Calculations with PBE in SIESTA gave the formation energy and degree of spin polarisation near the Fermi level of the 11 crystals that contain cobalt listed here.

```json
[
  {"crystal": "CoSbO4", "structure": "I-4m2", "formation energy (eV/atom)": -0.9325, "degree of spin polarisation (%)": 50.3},
  {"crystal": "Fe5Co3Pt2", "structure": "R-3m", "formation energy (eV/atom)": -0.0594, "degree of spin polarisation (%)": 73.9},
  {"crystal": "Fe5CoNi4", "structure": "C2/m", "formation energy (eV/atom)": -0.0570, "degree of spin polarisation (%)": 57.2},
  {"crystal": "MnFe3Co2Ni2", "structure": "Fmmm", "formation energy (eV/atom)": -0.0324, "degree of spin polarisation (%)": 67.4},
  {"crystal": "MnFe4Co3", "structure": "Cmmm", "formation energy (eV/atom)": -0.0264, "degree of spin polarisation (%)": 14.6},
  {"crystal": "MnFe4Co3", "structure": "Cmm2", "formation energy (eV/atom)": 0.0147, "degree of spin polarisation (%)": 8.4},
  {"crystal": "Mn2CoCuSb2", "structure": "R3m", "formation energy (eV/atom)": 0.0209, "degree of spin polarisation (%)": 95.3},
  {"crystal": "MnCo2Ni", "structure": "Pmma", "formation energy (eV/atom)": 0.0289, "degree of spin polarisation (%)": 1.1},
  {"crystal": "MnCoNi2", "structure": "F-43m", "formation energy (eV/atom)": 0.0356, "degree of spin polarisation (%)": 63.7},
  {"crystal": "Co3Cu", "structure": "R-3m", "formation energy (eV/atom)": 0.0713, "degree of spin polarisation (%)": 68.9},
  {"crystal": "MnCoRu2", "structure": "Imm2", "formation energy (eV/atom)": 0.1529, "degree of spin polarisation (%)": 1.2}
]
```

At 95.3 %, Mn2CoCuSb2 showed the highest degree of spin polarisation near the Fermi level of the table. MnCo2Ni showed the lowest degree of spin polarisation near the Fermi level, at 1.1 %. Comparing formation energy with degree of spin polarisation near the Fermi level for these crystals gave no clear tendency in either direction.